# Crystals that contain selenium: volume per atom, formation energy and density

For 14 crystals that contain selenium I calculated volume per atom, formation energy and density with SevenNet-0. The runs were done in SevenNet 0.13.0, and the results are in the table.

```
crystal             volume per atom (Å³)  formation energy (eV/atom)  density (g/cm³)
Th4SeS3O4 (I4mm)                   18.36                     -3.0278             8.80
NiPdTeSe (P3m1)                    18.86                     -0.2446             8.18
Hg2SeS (P3m1)                      28.95                     -0.1641             7.35
Cd3Te2Se (I4/mmm)                  27.50                     -0.3593             6.76
Zr2HfSe6 (P-3m1)                   23.68                     -1.1687             6.51
TaNb3Se8 (P2/m)                    23.51                     -0.6276             6.42
TlCu2BSe4 (I-4)                    21.71                     -0.1659             6.29
Pb2SeS (P-4m2)                     38.00                     -0.4269             5.74
Ti2Se (CdI2 type)                  18.00                     -0.7193             5.37
Zn2TeSe (Pmn2_1)                   26.53                     -0.5865             5.28
Ge6SeS5 (C2/m)                     20.94                     -0.1540             4.46
MgZn3Se2S2 (Amm2)                  22.63                     -0.8914             4.06
Cs2SeBr6 (Fm-3m)                   37.78                     -1.0950             4.02
CuAg2SeC3S2N3 (Cm)                 22.15                      0.1782             3.13
```

There is no discernible trend of formation energy with density among these entries.